**Crystals of two elements: calculated density, mean nearest-neighbour distance and formation energy**

The table lists the density, mean nearest-neighbour distance and formation energy of 9 crystals of two elements, calculated with PBEsol in VASP. The mean atomic mass given for each crystal follows from its formula alone.

```
crystal  structure  density (g/cm³)  mean nearest-neighbour distance (Å)  mean atomic mass (u)  formation energy (eV/atom)
CaSi2       P4_132              2.5                               2.5907                  32.1                     −0.3758
Be2Ru     P6_3/mmc              7.0                               2.2522                  39.7                     −0.3197
AlRh          P3m1              7.6                               2.4845                  64.9                     −0.3666
In2S3         P6_1              4.2                               2.4605                  65.2                     −0.5599
CoMo          Pmma             10.3                               2.5606                  77.4                     −0.0100
Sb3Se8         R-3              5.8                               2.5883                  90.6                     −0.0519
Ge3Sn5       P-43m              5.6                               2.6815                 101.4                      0.0377
HfSi          Cmmm             10.1                               2.7177                 103.3                     −0.5410
Ta3Re7        P3m1             19.7                               2.7105                 184.6                      0.1374
```

On the whole, the mean nearest-neighbour distance tends to be larger where the mean atomic mass is higher. In2S3 and CaSi2 run against this trend. The mean atomic mass of In2S3 is higher (65.2 u versus 32.1 u), while its mean nearest-neighbour distance is smaller (2.4605 Å versus 2.5907 Å). HfSi has the largest mean nearest-neighbour distance in the table, at 2.7177 Å, while Be2Ru has the smallest, at 2.2522 Å.